Computed minimum direct gap and ionisation energy for a set of films with (010) faces

For each of the 13 films with (010) faces below, the minimum direct gap and ionisation energy were calculated with PBE0@PBE, using GPAW. Before these calculations, the structures had been relaxed using PBEsol.

```
crystal,crystal structure,film,minimum direct gap (eV),ionisation energy (eV)
Rb2S(010),Pnma,5.0 Å,2.709,3.3
ZrO2(010),P2_1/c,10.4 Å,4.190,5.2
SiGe(010),Ama2,"22.2 Å, H-capped",1.894,5.2
GaAlAs2(010),Pmc2_1,20.8 Å,2.498,5.8
LaYO3(010),P2_1/m,7.5 Å,5.263,5.8
GaInN2(010),Pmc2_1,11.7 Å,2.081,6.2
Na2CdSnSe4(010),C2/m,4.0 Å,3.649,6.6
MgGeN2(010),Pna2_1,13.3 Å,4.229,6.8
GaAlN2(010),Pmc2_1,5.4 Å,4.494,7.0
Ta2O5(010),Pmmn,19.5 Å,4.542,7.2
PbF2(010),Pnma,5.8 Å,6.462,7.6
SrSnS3(010),Pnma,3.9 Å,4.504,7.7
HfSiO4(010),Cmmm,6.5 Å,4.673,9.0
```

The minimum direct gap is largest for PbF2(010), at 6.462 eV, and smallest for SiGe(010), at 1.894 eV. As a rule, though not always, a higher ionisation energy comes with a larger minimum direct gap. GaAlN2(010) does not follow this pattern: its ionisation energy is higher than that of LaYO3(010) (7.0 eV against 5.8 eV), yet its minimum direct gap is smaller (4.494 eV against 5.263 eV). Likewise, GaInN2(010) has a higher ionisation energy than ZrO2(010) (6.2 eV and 5.2 eV respectively), although its minimum direct gap, 2.081 eV, is smaller than the 4.190 eV found for ZrO2(010). PbF2(010) and SrSnS3(010) are well matched in ionisation energy (7.6 eV, 7.7 eV) yet far apart in minimum direct gap (6.462 eV, 4.504 eV).